# Bulk modulus and shear modulus of crystals of space group P-6m2

This table holds calculated bulk modulus and shear modulus for 13 crystals of space group P-6m2. The method is SevenNet-l3i5, and the program is SevenNet.

| crystal | bulk modulus (GPa) | shear modulus (GPa) |
|---|---|---|
| Ta2Nb3N5 | 336.84 | 189 |
| TiNb2CN2 | 238.79 | 107 |
| W2MoN3 | 376.80 | 99 |
| NbCo6Mo | 243.76 | 56 |
| Mn3Fe3Sn2 | 161.84 | 55 |
| AlNi4Si | 193.91 | 41 |
| La2HSe2F | 73.89 | 39 |
| Cu7Au | 155.00 | 32 |
| HfZnIn2O6 | 146.47 | 32 |
| AlGaIn2S6 | 75.34 | 25 |
| ZnAlCu12Bi2 | 90.44 | 19 |
| Ca3TiP2C | 68.25 | 16 |
| GaCu2Bi | 76.72 | 11 |

Crystals with a higher bulk modulus mostly have a higher shear modulus too. Compare ZnAlCu12Bi2 and La2HSe2F. The bulk modulus of ZnAlCu12Bi2 is higher, 90.44 GPa against 73.89 GPa, but its shear modulus is lower: 19 GPa against 39 GPa. Of the crystals here, 3 contain nitrogen. The bulk modulus averages 317.48 GPa among them and 128.56 GPa among the rest. The bulk modulus ranges from 68.25 GPa for Ca3TiP2C up to 376.80 GPa for W2MoN3.